**Results for crystals of space group C2 that contain antimony: band gap and shear modulus**

For 10 crystals of space group C2 that contain antimony, the band gap and shear modulus were calculated with PBEsol using VASP 6.6.1, and the results are collected in the table below.

\begin{tabular}{lrr}
\hline
crystal & band gap (eV) & shear modulus (GPa) \\
\hline
Al2GaInB2Sb6 & 0.000 & 31.26 \\
BiSbTe2Se & 0.000 & 7.00 \\
Cd2Si2Sb3As & 0.189 & 25.42 \\
Cd2Si2SbAs3 & 0.323 & 29.46 \\
MgZnSi2Sb2As2 & 0.359 & 27.92 \\
Mg2Ge2SbAs2P & 0.646 & 23.40 \\
Al6Sb2AsP3 & 0.876 & 37.18 \\
Al6Sb2As3P & 0.972 & 35.57 \\
Al8Sb4As3P & 1.103 & 34.11 \\
B3SbO6 & 3.865 & 34.14 \\
\hline
\end{tabular}

For Al8Sb4As3P, the shear modulus is 34.11 GPa and the band gap 1.103 eV. For B3SbO6, the figures are 34.14 GPa and 3.865 eV, so a similar shear modulus comes with a clearly different band gap. There is a broad tendency for a higher shear modulus to go with a larger band gap. Al2GaInB2Sb6 and Mg2Ge2SbAs2P go against this tendency. Al2GaInB2Sb6 has the higher shear modulus (31.26 GPa against 23.40 GPa), yet its band gap is smaller (0.000 eV against 0.646 eV). Another such case is Al6Sb2AsP3. Its shear modulus is higher than that of Al8Sb4As3P (37.18 GPa and 34.11 GPa respectively), yet its band gap is smaller (0.876 eV as opposed to 1.103 eV). These results say nothing about whether every crystal listed can actually be made. Some are known only as calculated structures.